**Crystals of space group Pmm2: volume per atom, formation energy and density**

Listed here are 9 crystals of space group Pmm2, each with its volume per atom, formation energy and density as calculated in VASP at the PBE level.

| crystal | volume per atom (Å³) | formation energy (eV/atom) | density (g/cm³) |
|---|---|---|---|
| Ta3Al3Ru2 | 15.856 | −0.324 | 10.8 |
| HfNb7C2N6 | 11.043 | −0.989 | 8.8 |
| Nb7MoN8 | 10.638 | −1.035 | 8.4 |
| ZrHf3S8 | 20.539 | −1.308 | 6.0 |
| Zr3HfTi4Si8 | 16.488 | −0.507 | 5.5 |
| Ti3Co2Ni2Si5 | 14.142 | −0.558 | 5.1 |
| AlIn3As4 | 27.954 | −0.294 | 5.0 |
| ZrAl2Ge | 18.178 | −0.267 | 5.0 |
| K2TaNbS6 | 25.547 | −0.992 | 3.5 |

The highest density in the table belongs to Ta3Al3Ru2 (10.8 g/cm³), and the lowest to K2TaNbS6 (3.5 g/cm³). As a rule of thumb for this table, a higher density goes along with a smaller volume per atom, though not in every case. Ta3Al3Ru2 and Nb7MoN8 break the pattern: Ta3Al3Ru2 has the higher density of the two (10.8 g/cm³ versus 8.4 g/cm³), and still its volume per atom (15.856 Å³) is larger than that of Nb7MoN8 (10.638 Å³). Because density is the mean atomic mass over the volume per atom, the heavier atoms of Ta3Al3Ru2 (103 u on average, against 54 u for Nb7MoN8) account for its higher density, even though each of its atoms has more room than in Nb7MoN8. Ti3Co2Ni2Si5 and AlIn3As4 match closely in density (5.1 g/cm³ versus 5.0 g/cm³) but are well apart in volume per atom, where Ti3Co2Ni2Si5 has 14.142 Å³ and AlIn3As4 has 27.954 Å³.

Volumes from PBE are usually a little larger than measured values, so the densities here are likely slightly too low.